## Table of basal-plane product of resistivity and mean free path and bulk modulus for crystals of space group I-4m2

Calculated values of basal-plane product of resistivity and mean free path and bulk modulus for 16 crystals of space group I-4m2 follow. All runs used r2SCAN in the unnamed code.

```
crystal,basal-plane product of resistivity and mean free path (×10⁻¹⁶ Ω m²),bulk modulus (GPa)
VWC,8.17,236.87
VMoC,8.48,218.65
AlCuRu2,8.71,225.40
InCuAg2,8.71,102.19
AlCuAu2,10.60,154.04
Ti2Mo2CN,10.78,195.42
Zr2Mo2CN,11.78,176.13
WMoC,12.35,314.28
Ta2Mo2CN,12.54,283.56
CuAg2Sn,12.56,96.11
AlCuPt2,15.06,208.97
TiPtRuSi2,15.78,199.02
HfNiRuSi2,16.24,202.79
HfPdRuSi2,16.47,199.50
TiMoC,17.29,205.04
TiWC,17.46,226.69
```

The bulk modulus is highest for WMoC (314.28 GPa) and lowest for CuAg2Sn (96.11 GPa). No clear trend links bulk modulus and basal-plane product of resistivity and mean free path across these crystals. The bulk modulus averages 259.28 GPa over the 3 crystals that contain tungsten and 189.76 GPa over all others.